Crystals that contain bromine: calculated density and volume per atom

I ran PBE calculations in VASP for 10 crystals that contain bromine, and the table gives the resulting density and volume per atom. I took the mean atomic mass directly from the formula, as it did not come out of the calculations.

```
crystal                structure  density (g/cm³)  mean atomic mass (u)  volume per atom (Å³)
Si3Br                      Fd-3m              2.0                  41.0                 34.85
KBr                    CsCl type              3.0                  59.5                 33.06
KBr                         Pmma              3.0                  59.5                 33.06
NaTiBr3         cubic perovskite              3.5                  62.1                 29.78
ZnTlBr3         cubic perovskite              5.8                 101.9                 29.26
TlBr3                      Pm-3n              6.3                 111.0                 29.20
Dy3Br                 Cu3Au type              8.1                 141.9                 29.12
Au2Br                     P6/mmm             11.3                 157.9                 23.16
Hf2Pd2Se2Br2O3              P6mm              6.4                  85.1                 22.04
Pt3Br                      Fm-3m             16.2                 166.3                 17.04
```

In terms of volume per atom, Si3Br was at the top with 34.85 Å³ and Pt3Br at the bottom with 17.04 Å³. There was a general tendency for a larger volume per atom to go with a lower density. Dy3Br and Hf2Pd2Se2Br2O3 did not fit this. The volume per atom of Dy3Br was larger (29.12 Å³ against 22.04 Å³), but its density was higher, 8.1 g/cm³ against 6.4 g/cm³. The higher density of Dy3Br despite its larger volume per atom came down to atomic mass. Its atoms averaged 141.9 u, while those of Hf2Pd2Se2Br2O3 averaged 85.1 u, and density is mean atomic mass divided by volume per atom.